Listed below are 8 films with (10-10) faces together with their electron affinity, surface energy relative to the bulk and H2 and ionisation energy. All values were obtained from PBEsol calculations performed in GPAW 26.7.0.

\begin{tabular}{lrrrrr}
\hline
crystal & crystal structure & film & electron affinity (eV) & surface energy against bulk and H2 (J/m²) & ionisation energy (eV) \\
\hline
C(10-10) & P6\_3/mmc & 6.5 Å, H-capped & 0.899 & -0.6 & 3.213 \\
SnC(10-10) & P6\_3mc & 9.2 Å, H-capped & 2.750 & -0.2 & 4.493 \\
SiC(10-10) & P6\_3mc & 5.3 Å, H-capped & 2.049 & 0.0 & 5.083 \\
Si(10-10) & P6\_3/mmc & 13.3 Å, H-capped & 3.884 & 0.2 & 4.455 \\
SiGe3(10-10) & P6\_3mc & 3.4 Å, H-capped & 3.239 & 0.3 & 4.852 \\
SiSn(10-10) & P-3m1 & 14.7 Å, H-capped & 3.843 & 0.3 & 4.392 \\
Ge(10-10) & P6\_3/mmc & 6.9 Å, H-capped & 3.529 & 0.3 & 4.407 \\
Sn(10-10) & P6\_3/mmc & 8.0 Å, H-capped & 3.891 & 0.4 & 4.548 \\
\hline
\end{tabular}

Crystals with a higher surface energy relative to the bulk and H2 tend to have a larger electron affinity as well, although the relation is not strict. SiGe3(10-10) and Si(10-10) run against the tendency: with a surface energy relative to the bulk and H2 of 0.3 J/m² against 0.2 J/m², SiGe3(10-10) has the higher surface energy relative to the bulk and H2, whereas its electron affinity, 3.239 eV against 3.884 eV, is smaller.

Within the table, the electron affinity is largest for Sn(10-10), at 3.891 eV, and smallest for C(10-10), at 0.899 eV. Of the crystals listed, 3 contain carbon. Their mean electron affinity is 1.899 eV, against 3.677 eV for the remainder.